The volume per atom and Young's modulus of crystals of space group P-43m

None of the numbers below were measured. The volume per atom and Young's modulus of these 9 crystals of space group P-43m were calculated with PBEsol in Quantum ESPRESSO. Unlike the other properties, the mean atomic mass needs no calculation beyond simple arithmetic, since it comes straight from the formula.

```
crystal	volume per atom (Å³)	mean atomic mass (u)	Young's modulus (GPa)
Cd3PbTe4	37.286	131.9	13.27
Li3NbS4	27.187	30.2	16.49
Na2Cd3Te4	33.625	99.3	22.29
Mg3HgTe4	33.681	98.0	32.50
Hg4Te3Se	33.250	158.0	35.22
Mg3HgSe4	26.780	73.7	39.69
In3BAs4	23.860	81.9	84.37
B4Sb3As	16.741	60.4	220.24
AlB3P4	13.666	22.9	245.43
```

Here Young's modulus and volume per atom pull in opposite directions. Where the Young's modulus is higher, the volume per atom is usually smaller. Mg3HgTe4 and Li3NbS4 go against this trend. Mg3HgTe4 has the higher Young's modulus (32.50 GPa against 16.49 GPa), yet its volume per atom is larger, at 33.681 Å³ against 27.187 Å³. On average, the Young's modulus is 183.35 GPa for the 3 crystals that contain boron and 26.58 GPa for the others. Of all the crystals here, AlB3P4 has the highest Young's modulus (245.43 GPa) and Cd3PbTe4 the lowest (13.27 GPa).